For 11 crystals that contain magnesium, the table gives the volume per atom and band gap as calculated with PBE+D3(BJ) in CP2K 2026.2.

| crystal | structure | volume per atom (Å³) | band gap (eV) |
|---|---|---|---|
| SrMgF4 | P4/mmm | 13.547 | 5.7 |
| Mg2SO | P4/mmm | 13.874 | 3.1 |
| Mg2SeS | R3m | 24.601 | 2.5 |
| Mg4CdO5 | I4/m | 10.509 | 2.2 |
| MgZn3Se2S2 | Fmm2 | 21.982 | 1.8 |
| MgZnTe2 | P-4m2 | 31.049 | 1.6 |
| MgZn2Cd2Te5 | R3m | 31.970 | 0.8 |
| MgInSe2I | P2/m | 28.921 | 0.5 |
| MgHg5Te3Se3 | P3m1 | 32.239 | 0.0 |
| CaMg | CsCl type | 30.758 | 0.0 |
| Mg2SnTe3 | Immm | 28.320 | 0.0 |

A mean band gap of 0.6 eV holds for the 4 crystals that contain tellurium, and one of 2.3 eV for the others. Where the band gap is larger, the volume per atom is mostly smaller. An exception is MgZnTe2: its band gap is larger than that of Mg2SnTe3 (1.6 eV against 0.0 eV), yet its volume per atom is larger (31.049 Å³ against 28.320 Å³). The comparison of Mg2SO with Mg4CdO5 runs counter to the tendency as well: a larger band gap, 3.1 eV as opposed to 2.2 eV, goes with a volume per atom that is larger, 13.874 Å³ as opposed to 10.509 Å³.

As is usual for PBE+D3(BJ), the calculated band gaps tend to be smaller than measured ones.